For 15 films with (111) faces, we calculated the density of states near the Fermi level and work function with r2SCAN, using VASP. The results are collected in the table below.

| crystal | crystal structure | film | DOS within 0.2 eV of the Fermi level (states/eV per atom) | work function (eV) |
|---|---|---|---|---|
| TiPt3(111) | Cu3Au type | 11.3 Å | 0.434 | 5.27 |
| Pd(111) | fcc | 4.5 Å | 2.250 | 5.23 |
| HgPt3(111) | Cu3Au type | 6.9 Å | 1.030 | 5.16 |
| IrSi2(111) | fluorite | 16.4 Å | 0.388 | 5.11 |
| AgAu3(111) | Cu3Au type | 7.0 Å | 0.464 | 5.05 |
| Ni(111) | fcc | 8.1 Å | 1.187 | 4.90 |
| FeCo3(111) | Cu3Au type | 4.0 Å | 0.959 | 4.83 |
| TaRu3(111) | Cu3Au type | 6.7 Å | 1.127 | 4.76 |
| HfRh3(111) | Cu3Au type | 11.2 Å | 0.934 | 4.53 |
| Ni2Si(111) | antifluorite | 15.2 Å | 0.594 | 4.50 |
| TiGa3(111) | Cu3Au type | 11.4 Å | 0.291 | 4.32 |
| Cr(111) | bcc | 6.5 Å | 1.277 | 4.27 |
| Sc6In2O(111) | Fm-3m | 20.5 Å | 1.173 | 3.90 |
| V(111) | bcc | 12.0 Å | 1.596 | 3.85 |
| Sn(111) | fcc | 8.2 Å | 0.435 | 3.61 |

The values of the density of states near the Fermi level span a range between TiGa3(111), at 0.291 states/eV per atom, and Pd(111), at 2.250 states/eV per atom. Sorting the crystals by density of states near the Fermi level does not bring any clear order into their work functions. With almost equal densities of states near the Fermi level (1.187 states/eV per atom for Ni(111), 1.173 states/eV per atom for Sc6In2O(111)), the two crystals still differ distinctly in work function: 4.90 eV against 3.90 eV.